The density of states near the Fermi level and maximum atomic spin moment of films that contain chromium

Listed below are 11 films that contain chromium together with their density of states near the Fermi level and maximum atomic spin moment, as calculated with LDA using CP2K 2026.2. All calculations start from structures relaxed beforehand with PBEsol.

| crystal | crystal structure | film | DOS within 0.2 eV of the Fermi level (states/eV per atom) | max. spin moment of an atom (μB) |
|---|---|---|---|---|
| Ti8Cr4C3O3(110) | – | 7 Å, Cr at the surface | 1.3 | 0.000 |
| Cr3B2(101) | P4/mbm | 5.1 Å | 0.9 | 0.633 |
| Ti2CrN3(001) | Immm | 17.5 Å | 0.8 | 0.000 |
| ZrCrCN(11-20) | P3m1 | 9.1 Å | 0.7 | 0.000 |
| CrSb(11-20) | NiAs type | 5.9 Å | 0.6 | 3.764 |
| Cr2SbTe(11-20) | P-6m2 | 4.0 Å | 0.6 | 3.667 |
| CrSn2(0001) | P6_422 | 5.0 Å | 0.6 | 4.007 |
| Cr2SbAs(100) | Pmn2_1 | 3.6 Å | 0.5 | 3.161 |
| ZnCrTe2(11-20) | R-3m | 5.9 Å | 0.5 | 4.316 |
| CrO2(100) | P4_2/mnm | 4.4 Å | 0.4 | 2.175 |
| CrTe(10-10) | NiAs type | 3.5 Å | 0.3 | 4.258 |

In general, a higher density of states near the Fermi level goes with a smaller maximum atomic spin moment, although the trend is not strict. CrSn2(0001) and CrO2(100) run against this tendency. CrSn2(0001) has the higher density of states near the Fermi level of the two (0.6 states/eV per atom and 0.4 states/eV per atom), while its maximum atomic spin moment is larger (4.007 μB and 2.175 μB). A further exception is Cr3B2(101) against ZrCrCN(11-20): its density of states near the Fermi level is higher (0.9 states/eV per atom against 0.7 states/eV per atom), yet its maximum atomic spin moment is larger (0.633 μB against 0.000 μB).